# Crystals that contain scandium: Poisson's ratio and elastic constant C12

Below are 15 crystals that contain scandium with their Poisson's ratio and elastic constant C12, all computed with MACE-MPA-0 using MACE 0.3.16.

```
crystal             Poisson's ratio  C12 (GPa)
Sc3InB (Pm-3m)                 0.20       27.6
Sc6Ga2O (Fm-3m)                0.25       54.6
Sc2AlCo (P4/mmm)               0.27       60.3
Sc3GaO (Pm-3m)                 0.25       66.0
Sc2Se2S (P-6m2)                0.34       70.1
YScN2 (P4/mmm)                 0.19       79.0
Sc3InN4 (Pm-3m)                0.20      104.4
ScInO3 (R3c)                   0.31      134.2
Y2ScGaO6 (R3)                  0.32      136.0
Sc3AlInN5 (R3m)                0.25      139.3
ScAl2BiO6 (P4/mmm)             0.27      141.2
ScTaGe2O8 (I-4)                0.33      155.0
LuSc2AlO6 (P-6m2)              0.32      159.4
ScPt5 (P6/mmm)                 0.36      163.5
LaScIn2O6 (P-6m2)              0.43      170.4
```

Of all entries, LaScIn2O6 reaches the highest elastic constant C12, 170.4 GPa, while Sc3InB has the lowest elastic constant C12, 27.6 GPa. A higher Poisson's ratio generally goes with a higher elastic constant C12 here, though not in every case. An exception: Sc2Se2S has a higher Poisson's ratio than ScAl2BiO6 (0.34 against 0.27), yet its elastic constant C12 is lower (70.1 GPa against 141.2 GPa).